### Calculated band gap and volume per atom for crystals that contain sulfur

Here are 9 crystals that contain sulfur with their band gap and volume per atom, calculated with PBE+D2 using Quantum ESPRESSO.

| crystal | structure | band gap (eV) | volume per atom (Å³) |
|---|---|---|---|
| Al4TeSe2S | P3m1 | 0.7 | 25.169 |
| FeS | rock salt | 0.0 | 13.962 |
| MnS | rock salt | 0.0 | 15.606 |
| MoS2 | P6_3/mmc | 0.9 | 18.253 |
| CdS | rock salt | 0.2 | 19.503 |
| Sc2Ge2S5 | P-3m1 | 0.9 | 20.432 |
| NiS | NiAs type | 0.0 | 12.996 |
| Mg2ZnCdS4 | P4mm | 0.7 | 17.751 |
| FeS | NiAs type | 0.0 | 11.921 |

On the whole, the band gap rises with the volume per atom in this table. Compare Al4TeSe2S with MoS2. The volume per atom of Al4TeSe2S is larger (25.169 Å³ against 18.253 Å³), and still its band gap of 0.7 eV is smaller than that of MoS2, which is 0.9 eV. Looking at volume per atom, Al4TeSe2S comes out highest at 25.169 Å³ and FeS (NiAs type) lowest at 11.921 Å³.